**Data on mean nearest-neighbour distance, minimum direct gap and electron affinity for films that contain zirconium**

This table gives the mean nearest-neighbour distance, minimum direct gap and electron affinity of 14 films that contain zirconium. Every value was computed with PBEsol using VASP 6.6.1.

| crystal | crystal structure | film | mean nearest-neighbour distance (Å) | minimum direct gap (eV) | electron affinity (eV) |
|---|---|---|---|---|---|
| Zr4As4C(100) | I4/mmm | 9.3 Å | 2.4510 | 0.286 | 4.210 |
| ZrSeO(100) | P4/nmm | 5.5 Å | 2.3063 | 0.814 | 4.023 |
| Zr3Hf3Se4O8(001) | – | 8 Å, Se at the surface | 2.1924 | 1.490 | 4.971 |
| ZrCoBi(110) | half-Heusler | 4.3 Å | 2.4190 | 0.426 | 3.807 |
| ZrHfO4(010) | – | 10 Å, O at the surface | 2.0517 | 3.488 | 3.677 |
| Zr3S2O4(100) | – | 8 Å, S at the surface | 2.1247 | 1.804 | 5.234 |
| ZrSiN2F2(010) | – | 7 Å, F at the surface | 1.7443 | 2.704 | 3.241 |
| SrZrO3(100) | Pnma | 8.7 Å | 2.1123 | 3.568 | 2.337 |
| Zr3Si3S4O8(001) | – | 8 Å, S at the surface | 1.8403 | 1.577 | 4.747 |
| Ca2ZrSnS6(010) | P2_1/c | 7.0 Å | 2.4692 | 1.336 | 4.633 |
| ZrSiSeO3(110) | – | 9 Å, Se at the surface | 1.8243 | 1.708 | 4.144 |
| Zr3Hf2O10(001) | – | 8 Å, Hf at the surface | 1.9922 | 3.223 | 2.181 |
| ZrS2(001) | P2_1/c | 9.3 Å | 2.4509 | 1.199 | 4.344 |
| BaLa2ZrO6(001) | P2_1/c | 12.0 Å | 2.1484 | 2.705 | 1.565 |

Crystals with a larger mean nearest-neighbour distance mostly have a smaller minimum direct gap, though there are exceptions. For SrZrO3(100) (mean nearest-neighbour distance 2.1123 Å, minimum direct gap 3.568 eV) and ZrSiN2F2(010) (mean nearest-neighbour distance 1.7443 Å, minimum direct gap 2.704 eV), the tendency fails: the larger mean nearest-neighbour distance belongs to SrZrO3(100), yet its minimum direct gap is larger. Also against the trend: BaLa2ZrO6(001) has a larger mean nearest-neighbour distance than Zr3Si3S4O8(001) (2.1484 Å vs. 1.8403 Å) but a larger minimum direct gap (2.705 eV vs. 1.577 eV). Splitting the table, the 3 crystals that contain hafnium average 2.734 eV in minimum direct gap, while the others average 1.648 eV.